We calculated the density, maximum zone-centre phonon frequency without LO shift, minimum optical phonon frequency and volume per atom of 13 crystals that contain phosphorus with GFN1-xTB, using tblite. The table collects the results.

\begin{tabular}{lrrrrr}
\hline
crystal & structure & density (g/cm³) & max. phonon at Γ, no LO shift (cm⁻¹) & min. optical phonon at Γ (cm⁻¹) & volume per atom (Å³) \\
\hline
In5SbAs2P2 & Imm2 & 5.3 & 332.39 & -26 & 28.45 \\
In4AsP3 & P3m1 & 4.8 & 346.38 & 29 & 26.96 \\
AlIn6As2P5 & R3m & 4.7 & 364.90 & 22 & 25.92 \\
Ga7As2P5 & R3m & 4.1 & 334.08 & 35 & 22.91 \\
Al3SbAsP3 & Pmm2 & 3.4 & 410.12 & -77 & 22.64 \\
Al4Ga2As5P & Cm & 4.1 & 398.91 & 47 & 22.22 \\
Al4SbP3 & Cm & 3.0 & 420.95 & 40 & 22.05 \\
Al8As7P & Pmm2 & 3.7 & 406.56 & 44 & 21.61 \\
Al5AsP4 & Cm & 2.6 & 401.32 & 78 & 21.45 \\
Al8AsP7 & Pmm2 & 2.5 & 419.09 & 69 & 21.45 \\
B3As2P & Imm2 & 4.7 & 736.68 & 172 & 12.69 \\
B4P3N & R3m & 3.0 & 932.92 & 162 & 10.49 \\
B5P2N3 & R3m & 3.2 & 1074.95 & 166 & 8.24 \\
\hline
\end{tabular}

The density ranges from 2.5 g/cm³ for Al8AsP7 up to 5.3 g/cm³ for In5SbAs2P2. Crystals with a higher density mostly have a larger volume per atom too. B3As2P and Al3SbAsP3 go against this. B3As2P has the higher density, 4.7 g/cm³ to 3.4 g/cm³, while its volume per atom of 12.69 Å³ is smaller than the 22.64 Å³ of Al3SbAsP3. A further exception is B5P2N3 compared with Al8AsP7. By density, B5P2N3 comes out ahead with 3.2 g/cm³ against 2.5 g/cm³. Its volume per atom is nonetheless smaller, 8.24 Å³ against 21.45 Å³. The relation used here is density = mean atomic mass / volume per atom. Taking u over Å³ and multiplying by 1.6605 gives g/cm³. If a phonon frequency in the table is below zero, it is imaginary, and the structure is not stable in this form. That is the convention used throughout.